For 6 crystals that contain arsenic, we calculated the transverse speed of sound and elastic constant C13 with LAK in VASP 6.6.1, and the results are collected in the table below.

| crystal | transverse speed of sound (km/s) | C13 (GPa) |
|---|---|---|
| Al3As2P (I-4m2) | 4.0 | 54.3 |
| Al2InAsP2 (P3m1) | 3.6 | 37.2 |
| Al3Sb2As (P3m1) | 3.1 | 26.7 |
| AlInAs2 (P-4m2) | 2.9 | 43.9 |
| Mg3As2 (P-3m1) | 2.6 | 24.8 |
| K2Ca2BiAs (P4mm) | 1.9 | 14.3 |

The transverse speed of sound ranges from 1.9 km/s for K2Ca2BiAs to 4.0 km/s for Al3As2P. With few exceptions, the transverse speed of sound is higher where the elastic constant C13 is higher. For AlInAs2 and Al2InAsP2, the trend does not hold: the elastic constant C13 is 43.9 GPa for AlInAs2 and 37.2 GPa for Al2InAsP2, whereas the transverse speed of sound is 2.9 km/s and 3.6 km/s, respectively, so the transverse speed of sound of AlInAs2 is lower.